This table holds Poisson's ratio, longitudinal speed of sound, transverse speed of sound and minimum optical phonon frequency for 12 crystals of three elements. The values come from SevenNet-l3i5 calculations run in SevenNet.

| crystal | structure | Poisson's ratio | longitudinal speed of sound (km/s) | transverse speed of sound (km/s) | min. optical phonon at Γ (cm⁻¹) |
|---|---|---|---|---|---|
| VWC | P3m1 | 0.345 | 5.8 | 2.80 | 164.9 |
| Ti3InN4 | Pm-3m | 0.317 | 8.4 | 4.33 | 135.4 |
| CoNiB | Ima2 | 0.325 | 6.9 | 3.53 | 125.8 |
| ZnGa2O4 | spinel | 0.315 | 6.7 | 3.47 | 115.1 |
| GaNi5As | P4/mmm | 0.367 | 5.2 | 2.40 | 113.2 |
| TiWO4 | Pc | 0.313 | 5.6 | 2.91 | 104.7 |
| NbVW2 | P2/m | 0.407 | 4.9 | 1.93 | 94.3 |
| NbW2Mo2 | Cm | 0.391 | 5.1 | 2.14 | 91.8 |
| NbCo6Mo | P-6m2 | 0.394 | 5.8 | 2.42 | 85.5 |
| Ga4InAs5 | I-4m2 | 0.289 | 4.3 | 2.34 | 49.6 |
| In2TlP3 | P3m1 | 0.241 | 4.1 | 2.42 | 46.9 |
| Mn3Fe9Co4 | Pmmm | 0.340 | 5.6 | 2.75 | −50.5 |

Crystals with a higher minimum optical phonon frequency mostly have a higher longitudinal speed of sound as well. An exception appears with GaNi5As (minimum optical phonon frequency 113.2 cm⁻¹, longitudinal speed of sound 5.2 km/s) and NbCo6Mo (minimum optical phonon frequency 85.5 cm⁻¹, longitudinal speed of sound 5.8 km/s): the crystal with the higher minimum optical phonon frequency, GaNi5As, has the lower longitudinal speed of sound. For the minimum optical phonon frequency, the two ends of the table are Mn3Fe9Co4 at −50.5 cm⁻¹ and VWC at 164.9 cm⁻¹. A quick reading aid for the table: negative entries are imaginary frequencies, and any such mode shows that the structure is not stable as given.